## Results for crystals of space group P-6m2 that contain tin: degree of spin polarisation near the Fermi level and volume per atom

The table below lists the degree of spin polarisation near the Fermi level and volume per atom of 9 crystals of space group P-6m2 that contain tin, which we calculate with PBEsol in the unnamed plane-wave code.

| crystal | degree of spin polarisation (%) | volume per atom (Å³) |
|---|---|---|
| Mn6GaSn | 46.9 | 12.4 |
| GaRu6Sn | 2.8 | 14.2 |
| V3Fe3Sn2 | 22.4 | 14.0 |
| Cr3Fe3Sn2 | 14.8 | 13.6 |
| In2CuSnO6 | 59.2 | 12.5 |
| GaFe6Sn | 25.0 | 12.4 |
| Ti3Fe3Sn2 | 5.3 | 15.4 |
| Mn3Fe3Sn2 | 27.7 | 13.2 |
| Fe3Mo3Sn2 | 6.0 | 15.3 |

Crystals with a higher degree of spin polarisation near the Fermi level tend to have a smaller volume per atom, though the relation is not strict. In2CuSnO6 and GaFe6Sn go against this tendency: In2CuSnO6 has the higher degree of spin polarisation near the Fermi level (59.2 % against 25.0 %), yet its volume per atom is larger (12.5 Å³ against 12.4 Å³). Splitting the table, we find a mean volume per atom of 13.0 Å³ for the 3 crystals that contain gallium and of 14.0 Å³ for the rest.